# Results for crystals of three elements, effective electron mass and band gap

Here are the calculated effective electron mass and band gap for 11 crystals of three elements, obtained with PBEsol in CP2K 2026.2. Before these calculations, the structures were relaxed with r2SCAN, a different method. Unlike the other columns, the mean atomic mass follows directly from the formula.

```
crystal           mean atomic mass (u)  electron mass (mₑ)  band gap (eV)
Al5B2As7 (R3m)                    48.6               0.102            0.4
Ge3Sn3N8 (R-3m)                   49.0               0.133            0.6
NaAuBr2 (R-3m)                    94.9               0.232            0.6
Mg3HgS4 (P3m1)                    50.2               0.189            1.2
PbZrO3 (Amm2)                     69.3               0.333            2.5
InPO4 (I4_1/amd)                  35.0               0.345            3.0
CaSeO4 (Cmcm)                     30.5               0.563            3.8
HfZnO3 (R-3)                      58.4               0.392            3.8
TaAlO4 (C2/m)                     45.3               1.171            4.1
HfGeO4 (P6_3mc)                   52.5               0.733            4.6
NaAsF6 (R-3)                      26.5               0.766            5.1
```

Of the crystals in the table, NaAsF6 has the largest band gap, 5.1 eV, and Al5B2As7 the smallest band gap, 0.4 eV. In most cases, the crystal with the larger band gap also has the larger effective electron mass. Compare Mg3HgS4 with NaAuBr2: band gap 1.2 eV against 0.6 eV, effective electron mass 0.189 mₑ against 0.232 mₑ. The band gap of Mg3HgS4 is larger, and still its effective electron mass is smaller. The mean band gap is 3.6 eV for the 6 crystals that contain oxygen and 1.6 eV for the remainder.